**Table of elastic constant C44, density and transverse speed of sound for crystals of two elements**

The table below lists the elastic constant C44, density and transverse speed of sound of 18 crystals of two elements, calculated with AM05 in VASP. The mean atomic mass is not a result of the calculations. It follows directly from the formula.

| crystal | structure | C44 (GPa) | mean atomic mass (u) | density (g/cm³) | transverse speed of sound (km/s) |
|---|---|---|---|---|---|
| BeS | zinc blende | 82 | 21 | 2.392 | 5.3 |
| MgS | rock salt | 54 | 28 | 2.685 | 4.5 |
| LaB6 | Pm-3m | 91 | 29 | 4.803 | 5.3 |
| TiP | rock salt | 58 | 39 | 4.390 | 4.5 |
| ZnO | zinc blende | 66 | 41 | 5.674 | 2.7 |
| ZnS | wurtzite | 29 | 49 | 4.169 | 2.9 |
| NaCu2 | cubic Laves | 40 | 50 | 5.473 | 2.6 |
| WO3 | ReO3 type | 70 | 58 | 6.969 | 4.3 |
| SrS | rock salt | 26 | 60 | 3.674 | 3.0 |
| InN | rock salt | 122 | 64 | 8.529 | 3.5 |
| ScRu | CsCl type | 48 | 73 | 7.632 | 2.7 |
| SnS | rock salt | 20 | 75 | 5.279 | 2.5 |
| LaN | rock salt | 70 | 76 | 7.008 | 3.1 |
| Y2Se3 | P-3m1 | 36 | 83 | 5.302 | 1.6 |
| LaP | rock salt | 33 | 85 | 5.272 | 3.0 |
| Mg2Pb | antifluorite | 22 | 85 | 5.228 | 2.0 |
| NiAu3 | Cu3Au type | 49 | 162 | 17.618 | 1.4 |
| InAu2 | I4/mmm | 24 | 170 | 15.066 | 1.1 |

As a rule, the mean atomic mass tends to be lower where the transverse speed of sound is higher. Compare LaN and NaCu2: LaN has a higher transverse speed of sound, 3.1 km/s against 2.6 km/s, and still its mean atomic mass of 76 u is higher than the 50 u of NaCu2.